The mean nearest-neighbour distance, lattice parameter c and Young's modulus of 12 crystals with the wurtzite structure are given in the table. All of them were obtained from calculations with MACE-MPA-0 in MACE.

| crystal | mean nearest-neighbour distance (Å) | c (Å) | Young's modulus (GPa) |
|---|---|---|---|
| PaN | 2.2222 | 6.3854 | 88.25 |
| CdTe | 2.8799 | 7.7037 | 31.44 |
| CdO | 2.2244 | 5.7968 | 51.46 |
| SnC | 2.1912 | 5.9162 | 129.95 |
| AlSb | 2.6884 | 7.1665 | 62.92 |
| InAs | 2.6822 | 7.1799 | 58.50 |
| HgSe | 2.7203 | 7.2484 | 34.14 |
| MgS | 2.4657 | 6.4816 | 51.70 |
| MgO | 1.9862 | 5.1765 | 131.52 |
| HgO | 2.2881 | 6.0183 | 20.45 |
| InP | 2.5857 | 6.9248 | 74.00 |
| BeSe | 2.2649 | 6.0458 | 115.58 |

The mean nearest-neighbour distance ranges from 1.9862 Å for MgO up to 2.8799 Å for CdTe. The lattice parameter c and the mean nearest-neighbour distance mostly move together in this table, with a larger lattice parameter c usually meaning a larger mean nearest-neighbour distance. Compare PaN with HgO: the lattice parameter c is 6.3854 Å for PaN and 6.0183 Å for HgO, so PaN has the larger lattice parameter c. Even so, its mean nearest-neighbour distance of 2.2222 Å is smaller than the 2.2881 Å of HgO.